# Mean nearest-neighbour distance and work function of films with (11-20) faces that contain carbon

Here we have 8 films with (11-20) faces that contain carbon, and the table gives their mean nearest-neighbour distance and work function as we calculate them with PBE in VASP.

```
crystal        crystal structure                    film  mean nearest-neighbour distance (Å)  work function (eV)
Hf4C3N(11-20)               R-3m                   8.2 Å                                2.211                3.53
HfNbC2(11-20)               R-3m                   8.0 Å                                2.174                3.61
Zr4C3N(11-20)               R-3m                   6.6 Å                                2.159                3.03
TiMoCS(11-20)              P-6m2                   4.8 Å                                2.155                4.45
TaC(11-20)                     –  8 Å, Ta at the surface                                2.154                3.99
Si4GeC(11-20)                  –  7 Å, Ge at the surface                                2.122                4.65
NbMoCN(11-20)               P3m1                   4.4 Å                                2.091                4.00
SiC(11-20)                  P3m1                   7.7 Å                                1.734                4.87
```

The table shows a clear tendency. Crystals whose mean nearest-neighbour distance is larger mostly have a work function that is smaller. Not every pair follows it. Hf4C3N(11-20) has a mean nearest-neighbour distance of 2.211 Å and Zr4C3N(11-20) one of 2.159 Å, but the work function of Hf4C3N(11-20) is 3.53 eV, which is larger than the 3.03 eV of Zr4C3N(11-20).

If we split the table, the 3 crystals that contain nitrogen average 3.52 eV in work function, while the rest average 4.31 eV. If we scan the work function column, SiC(11-20) comes out on top and Zr4C3N(11-20) ends up at the bottom.